Crystals that contain oxygen, calculated minimum direct gaps

This table holds calculated minimum direct gaps of 16 crystals that contain oxygen. Method: LAK, program: VASP 6.6.1. The structures used here are LDA relaxations. The atomic mass column is taken from the chemical formula alone.

```
crystal        structure  minimum direct gap (eV)  mean atomic mass (u)
Ba2ZrHfO6         P4/mmm                      4.3                  64.0
SrCaSn2O6         P4/mmm                      3.4                  46.1
HfTiMn2O6             R3                      1.4                  43.2
SnO2              rutile                      2.4                  50.2
BaSrZrPbO6          Pmmm                      2.9                  61.9
Ca2LiLaTi4O12     I4/mmm                      2.7                  30.5
TaNO              P2_1/c                      2.8                  70.3
BaSrHf2O6         P4/mmm                      4.8                  67.8
KLaSn2O6          P4/mmm                      3.5                  51.1
TiMn2SnO6             R3                      1.2                  37.2
Li7TaO6               R3                      5.5                  23.3
LaAlO3              R-3c                      4.8                  42.8
SrAu2O4           I4_1/a                      2.2                  77.9
ScAl2BiO6          I-42m                      3.5                  40.4
Ba2ZrPbO6         P4/mmm                      2.8                  66.9
SnO2                Pbcn                      2.6                  50.2
```

The minimum direct gap is largest for Li7TaO6, at 5.5 eV, and smallest for TiMn2SnO6, at 1.2 eV. Here the mean atomic mass says little about the minimum direct gap.

These results say nothing about whether every listed crystal can be made, and some have never existed outside of paper.